This table covers 7 crystals of space group P6/mmm. Listed are linear thermal expansion coefficient at 300 K, transverse speed of sound, volume per atom and Grüneisen parameter, calculated at the PBEsol level with VASP.

```
crystal  linear thermal expansion at 300 K (×10⁻⁶/K)  transverse speed of sound (km/s)  volume per atom (Å³)  Grüneisen parameter at 300 K
HfTa3B8                                            6                               4.3                  9.20                         1.823
Hf3AlB8                                            6                               4.7                  9.43                         1.526
Hf3NbB8                                            5                               4.8                  9.56                         1.478
HfB2                                               5                               4.8                  9.73                         1.368
LuCo3B2                                            7                               3.7                 10.29                         1.555
SrPd5                                             11                               2.4                 18.07                         1.855
BaPd5                                             11                               2.2                 18.68                         1.829
```

Volume per atom generally follows linear thermal expansion coefficient at 300 K: crystals whose linear thermal expansion coefficient at 300 K is larger mostly have a larger volume per atom. HfTa3B8 and Hf3NbB8 do not fit this pattern. Linear thermal expansion coefficient at 300 K is larger for HfTa3B8 (6 ×10⁻⁶/K against 5 ×10⁻⁶/K), while its volume per atom is smaller (9.20 Å³ against 9.56 Å³). The 4 entries that contain hafnium have an average volume per atom of 9.48 Å³, compared with 15.68 Å³ for all other entries.